**Screening of crystals that contain boron: formation energy, elastic constant C33 and elastic constant C13**

Calculations with PET-OMat-S in UPET provided the formation energy, elastic constant C33 and elastic constant C13 of 11 crystals that contain boron, which are presented in the following table.

| crystal | formation energy (eV/atom) | C33 (GPa) | C13 (GPa) |
|---|---|---|---|
| TaWB4 (P-6m2) | -0.460 | 570 | 194.65 |
| GaBAsN (R3m) | -0.270 | 340 | 38.29 |
| La2Pt3Ru3B4 (P6/mmm) | -0.507 | 285 | 153.07 |
| LiAgB2C2 (P-3m1) | -0.022 | 177 | 45.81 |
| CeBC (I4mm) | 0.049 | 323 | 6.79 |
| InBSbP (R3m) | 0.108 | 158 | 33.29 |
| MoB (I4_1/amd) | -0.496 | 482 | 199.86 |
| Ga2InB3N6 (P3m1) | -0.230 | 604 | 96.80 |
| KAg2BN2 (I4/mmm) | 0.046 | 114 | 60.33 |
| Mg6Zn2BN (P4/mmm) | -0.042 | 116 | 32.15 |
| NbSn2B (R3m) | 0.210 | 73 | 41.11 |

Crystals with a higher formation energy tend to have a lower elastic constant C13, although the trend is not without exceptions. KAg2BN2 and GaBAsN go against this tendency. KAg2BN2 has the higher formation energy of the two (0.046 eV/atom against -0.270 eV/atom). Yet its elastic constant C13 is higher: 60.33 GPa against 38.29 GPa.